# Minimum direct gap, electron affinity and ionisation energy across sheets that contain selenium

Below are 7 sheets that contain selenium. For each one, the table shows the minimum direct gap, electron affinity and ionisation energy that come out of our PBEsol calculations in Quantum ESPRESSO. We take the crystal structures as relaxed beforehand with PBE+D3(BJ), and compute everything here on top of them.

| crystal | form | minimum direct gap (eV) | electron affinity (eV) | ionisation energy (eV) |
|---|---|---|---|---|
| PtSe2 | single layer | 1.522 | 4.364 | 5.68 |
| ZrHf3Se4S4 | 2 layers | 0.565 | 5.168 | 5.73 |
| MoSe2 | single layer | 1.566 | 3.776 | 5.34 |
| TiSeS | single layer | 0.782 | 5.757 | 6.17 |
| WSe2 | 4 layers | 1.595 | 3.883 | 4.87 |
| PtSnSe4 | single layer | 1.216 | 4.684 | 5.45 |
| As2Se3 | 3 layers | 0.374 | 4.768 | 5.13 |

When the ionisation energy goes up, the electron affinity mostly goes up with it. Not every pair follows it. PtSe2 has an ionisation energy of 5.68 eV and As2Se3 one of 5.13 eV, but the electron affinity of PtSe2 is 4.364 eV, which is smaller than the 4.768 eV of As2Se3. The ionisation energy runs from 4.87 eV for WSe2 up to 6.17 eV for TiSeS.